The table lists the electron affinity, band gap, surface energy and ionisation energy of 12 films with (11-20) faces. All values come from calculations with r2SCAN in the unnamed code.

| crystal | crystal structure | film | electron affinity (eV) | band gap (eV) | surface energy (J/m²) | ionisation energy (eV) |
|---|---|---|---|---|---|---|
| Be3CdSeS3(11-20) | R3m | 5.4 Å | 3.75 | 2.32 | 0.34 | 6.1 |
| ScAlGaN3(11-20) | P3m1 | 8.1 Å | 2.46 | 2.19 | 1.69 | 4.7 |
| ZnCdSe2(11-20) | R3m | 6.2 Å | 3.82 | 2.09 | 0.38 | 5.9 |
| KYS2(11-20) | R-3m | 6.1 Å | 2.29 | 2.17 | 0.85 | 4.5 |
| MgTe(11-20) | NiAs type | 8.4 Å | 3.72 | 2.32 | 0.24 | 6.0 |
| Mg2Zn2SeS3(11-20) | P3m1 | 5.9 Å | 2.97 | 3.18 | 0.57 | 6.2 |
| BaAgP(11-20) | P6_3/mmc | 8.9 Å | 2.46 | 0.85 | 0.80 | 3.3 |
| LiNbO3(11-20) | R3c | 10.4 Å | 3.65 | 3.62 | 1.20 | 7.3 |
| MgZnSe2(11-20) | P3m1 | 8.3 Å | 3.32 | 2.98 | 0.42 | 6.3 |
| ScTlS2(11-20) | P6_3/mmc | 7.5 Å | 2.89 | 2.09 | 0.59 | 5.0 |
| MgO(11-20) | wurtzite | 9.9 Å | 2.08 | 3.79 | 1.55 | 5.9 |
| InN(11-20) | wurtzite | 9.0 Å | 4.87 | 0.56 | 1.53 | 5.4 |

No crystal here exceeds MgO(11-20) in band gap (3.79 eV), and none falls below InN(11-20) (0.56 eV). The ionisation energy and the band gap mostly rise together: a higher ionisation energy usually comes with a larger band gap. One exception involves MgZnSe2(11-20) and MgO(11-20). The ionisation energy of MgZnSe2(11-20) (6.3 eV) exceeds that of MgO(11-20) (5.9 eV), while its band gap (2.98 eV) is smaller than that of MgO(11-20) (3.79 eV). The 4 crystals that contain magnesium have a mean band gap of 3.07 eV, the others a mean of 1.99 eV.